Crystals that contain phosphorus: calculated density and volume per atom

We calculated the density and volume per atom of 9 crystals that contain phosphorus with LDA as implemented in CP2K, and the table that follows reports the values obtained. No calculation was needed for the mean atomic mass, which is obtained directly from the chemical formula.

```
crystal	density (g/cm³)	mean atomic mass (u)	volume per atom (Å³)
Ga2AsP (I-42d)	4.9	61.34	20.907
ZnSnAsP (P3m1)	5.3	72.50	22.906
Al4As3P (Pm-3m)	4.4	45.46	17.218
Ga2In2Sb3P (Cmm2)	5.6	95.67	28.398
AlGa3As2P2 (Fmm2)	4.4	55.99	20.976
InBSbP (P3m1)	5.5	69.59	21.022
Ga3Bi2P (Imm2)	6.9	109.68	26.423
Zn3P2 (P4_2/nmc)	4.9	51.62	17.478
Ga2PN (P4/mmm)	5.9	46.11	13.052
```

Of all the crystals listed, Ga2In2Sb3P shows the largest volume per atom (28.398 Å³) and Ga2PN the smallest (13.052 Å³). A general tendency emerges from the data, in that a larger volume per atom is usually found in crystals with a higher mean atomic mass. One pair that departs from this trend is Ga2AsP and AlGa3As2P2. Although the mean atomic mass of Ga2AsP is higher (61.34 u compared with 55.99 u), its volume per atom of 20.907 Å³ is smaller than the 20.976 Å³ found for AlGa3As2P2.

LDA usually gives volumes slightly smaller than measured, and so densities slightly too high.